Here you find 13 crystals of the Cu3Au type with their lattice parameter a and Young's modulus, all calculated with PET-OMAD-S using UPET.

| crystal | a (Å) | Young's modulus (GPa) |
|---|---|---|
| Pd3Ru | 3.84 | 259 |
| LuPt3 | 4.03 | 221 |
| CuPt3 | 3.84 | 201 |
| Cu3Pt | 3.67 | 162 |
| Cu3Rh | 3.63 | 154 |
| HfAl3 | 4.06 | 121 |
| HgPd3 | 3.97 | 95 |
| LuGa3 | 4.15 | 87 |
| Ag3Bi | 4.28 | 63 |
| V3Cu | 3.69 | 63 |
| Mg3Hg | 4.36 | 42 |
| Sn3Pb | 4.78 | 16 |
| Zn3Sb | 4.16 | 10 |

The highest Young's modulus in the table belongs to Pd3Ru (259 GPa), the lowest to Zn3Sb (10 GPa). I see a tendency for Young's modulus and lattice parameter a to move in opposite directions, with some exceptions. Among the exceptions I count LuPt3 and V3Cu. Here the crystal with the higher Young's modulus, LuPt3 (221 GPa against 63 GPa), has the larger lattice parameter a (4.03 Å against 3.69 Å). Another pair that breaks the pattern is Pd3Ru and Cu3Rh. Of the two, Pd3Ru has the higher Young's modulus (259 GPa against 154 GPa), but its lattice parameter a of 3.84 Å is larger than the 3.63 Å found for Cu3Rh. If I take only the 3 crystals that contain platinum, the mean Young's modulus is 195 GPa. Without them it is 91 GPa.